The table lists the formation energy and refractive index of 13 crystals of space group Pm that contain nitrogen, calculated with PBEsol in the unnamed code.

```
crystal	formation energy (eV/atom)	long-wavelength refractive index
Si5GeN8	-1.03	2.11
ZrSi4GeN8	-0.99	2.27
Si3GeSn2N8	-0.43	2.27
HfSi3Ge2N8	-0.81	2.28
SiGeSnN4	-0.29	2.33
Ge5SnN8	-0.05	2.35
ScAl2GaN4	-1.25	2.36
Al2GaInN4	-0.82	2.38
SiGe3Sn2N8	-0.10	2.41
SiC3N4	0.16	2.42
ScAlB2N4	-1.09	2.48
Zr3Si3N8	-1.18	2.48
Zr2HfSi3N8	-1.12	2.51
```

SiC3N4 and ScAl2GaN4 mark the two ends of the range in formation energy, with 0.16 eV/atom and −1.25 eV/atom. Compared crystal by crystal, formation energy and refractive index follow no recognizable pattern. Crystals that contain tin, 4 in number, average −0.22 eV/atom in formation energy, compared with −0.90 eV/atom for the rest.